**Carbon vacancies in crystals that contain carbon and their calculated maximum shift of a host atom, outward shift of the neighbours, defect formation energy and density of states near the Fermi level**

Listed below are the calculated maximum shift of a host atom, outward shift of the neighbours, defect formation energy and density of states near the Fermi level of 9 carbon vacancies in crystals that contain carbon. The calculations were done with PBEsol in VASP.

\begin{tabular}{lrrrrrr}
\hline
crystal & crystal structure & defect & max. shift of a host atom (Å) & mean outward shift of neighbours (Å) & defect formation energy (eV) & DOS within 0.4 eV of the Fermi level (states/eV per atom) \\
\hline
LiC6 & P6/mmm & C vacancy, −3\% biaxial strain in the (0001) plane, cell of 41 atoms & 1.27 & 0.0 & 4.560 & 0.15 \\
Si7C & Amm2 & C vacancy, cell of 31 atoms & 0.27 & 0.0 & 2.433 & 0.22 \\
Hf2TaNbC4 & P2/m & C vacancy (next to 3 Hf, 1 Nb and 2 Ta), cell of 31 atoms & 0.12 & 0.1 & 1.039 & 0.29 \\
ZrTi3C3N & R3m & C vacancy (site 1 of 3), cell of 31 atoms & 0.11 & 0.1 & 1.155 & 0.26 \\
TaNbCN & P3m1 & C vacancy (next to 6 Ta), cell of 31 atoms & 0.08 & 0.0 & 1.520 & 0.40 \\
TiTaNbC3 & Pm & C vacancy (site 3 of 6), cell of 23 atoms & 0.08 & 0.1 & 0.603 & 0.33 \\
Zr5Al2C3 & R-3m & C vacancy (site 2 of 2), cell of 29 atoms & 0.07 & 0.1 & 3.092 & 0.44 \\
ZrAlWC & P-6m2 & C vacancy, cell of 31 atoms & 0.06 & 0.0 & 2.175 & 0.57 \\
HfTaC2 & R-3m & C vacancy (next to 6 Hf), cell of 31 atoms & 0.06 & 0.1 & 1.541 & 0.27 \\
\hline
\end{tabular}

Looking down the table, one sees that the density of states near the Fermi level mostly runs opposite to the maximum shift of a host atom: crystals with a larger maximum shift of a host atom usually have a lower density of states near the Fermi level. A comparison of the C vacancy in TaNbCN with the C vacancy in HfTaC2 runs against this tendency: the C vacancy in TaNbCN has a larger maximum shift of a host atom (0.08 Å against 0.06 Å), and yet its density of states near the Fermi level, 0.40 states/eV per atom, is higher than the 0.27 states/eV per atom of the C vacancy in HfTaC2.